## Point defects in crystals that contain oxygen and their computed outward shift of the neighbours, maximum shift of a host atom, gap between filled and empty levels and defect formation energy

For 8 point defects in crystals that contain oxygen I ran PBEsol calculations in VASP 6.6.1. The table shows the resulting outward shift of the neighbours, maximum shift of a host atom, gap between filled and empty levels and defect formation energy.

```
crystal	crystal structure	defect	mean outward shift of neighbours (Å)	max. shift of a host atom (Å)	gap between filled and empty levels (eV)	defect formation energy (eV)
MgZnO2	Cm	O vacancy (next to 1 Mg and 3 Zn), +3% biaxial strain in the (11-20) plane, cell of 31 atoms	0.03	0.822	1.99	4.360
ScNbGe2O8	I-4	O vacancy (site 2 of 2), cell of 23 atoms	-0.41	0.414	1.93	3.583
MgV2O6	C2/m	Mg-on-V antisite, cell of 27 atoms	0.00	1.131	1.00	4.813
Sc4ZrHfO10	Amm2	O vacancy (next to 2 Sc and 1 Zr), cell of 31 atoms	0.02	0.107	0.82	6.740
Zn2CdO3	Cm	Zn-on-Cd antisite (site 2 of 2), cell of 36 atoms	-0.18	0.195	0.22	-0.950
Zn2Al3GaO8	Cm	Zn vacancy (site 1 of 2), cell of 27 atoms	0.10	0.128	0.00	5.758
ScInCu2O4	P-3m1	Cu vacancy, cell of 31 atoms	0.09	0.143	0.00	1.338
Y2ScAlO6	R-3	Sc vacancy, cell of 39 atoms	0.13	0.404	0.00	12.986
```

The Sc vacancy in Y2ScAlO6 has the largest outward shift of the neighbours in the table at 0.13 Å, and the O vacancy in ScNbGe2O8 has the smallest outward shift of the neighbours at -0.41 Å. As a rough trend, the entries with a larger gap between filled and empty levels have a smaller outward shift of the neighbours. I'd point to the O vacancy in MgZnO2 and the Zn-on-Cd antisite in Zn2CdO3 as one exception. The gap between filled and empty levels is 1.99 eV for the O vacancy in MgZnO2 and 0.22 eV for the Zn-on-Cd antisite in Zn2CdO3, while the outward shift of the neighbours is 0.03 Å for the O vacancy in MgZnO2 and -0.18 Å for the Zn-on-Cd antisite in Zn2CdO3, so the outward shift of the neighbours of the O vacancy in MgZnO2 is larger despite its larger gap between filled and empty levels. I treated the defects as neutral and took the pure elements as the reference for exchanged atoms.